**Distance to the site's neighbours, change in volume per atom and substitution energy for copper-doped crystals**

We calculated the distance to the site's neighbours, change in volume per atom and substitution energy of 11 copper-doped crystals. The method was MACE-MPA-0+D3(BJ), and the program was MACE. The results are in the table.

```
crystal,crystal structure,defect,mean distance to neighbours (Å),change in volume (%),substitution energy (eV)
Y2NiPdBi2,R3m,"Cu-doped, cell of 24 atoms",2.843,0.4,0.509
MgZnCd2Te4,I-4,"Cu-doped, cell of 32 atoms",2.624,-1.2,0.939
TiNiSn,I-4m2,"Cu-doped, +0.75% biaxial strain in the (001) plane, cell of 24 atoms",2.595,0.3,0.911
MoSe2,P6_3/mmc,"Cu-doped, cell of 24 atoms",2.505,0.4,3.655
Hg2TeSe,R3m,"Cu-doped, cell of 28 atoms",2.489,-3.1,0.227
ZnS,zinc blende,"Cu-doped, cell of 32 atoms",2.285,-0.5,1.546
Mg3ZnO4,P4/mmm,"Cu-doped, cell of 32 atoms",2.146,-0.2,1.838
ZnF2,rutile,"Cu-doped, cell of 24 atoms",2.047,-0.4,2.733
ZnGeO3,R-3,"Cu-doped, cell of 40 atoms",2.029,-0.1,2.422
MgZn2O3,R3,"Cu-doped, cell of 24 atoms",2.007,-0.2,2.416
SrTiO3,cubic perovskite,"Cu-doped, cell of 35 atoms",1.960,-0.6,9.513
```

Of all the crystals, Cu-doped Y2NiPdBi2 reached the largest distance to the site's neighbours: 2.843 Å. Cu-doped SrTiO3 had the smallest distance to the site's neighbours: 1.960 Å. We saw a tendency in the table. Where the distance to the site's neighbours was larger, the substitution energy was mostly lower. The tendency failed for Cu-doped MgZnCd2Te4 and Cu-doped Hg2TeSe. Cu-doped MgZnCd2Te4 had a larger distance to the site's neighbours (2.624 Å against 2.489 Å). But its substitution energy of 0.939 eV was higher than the 0.227 eV of Cu-doped Hg2TeSe.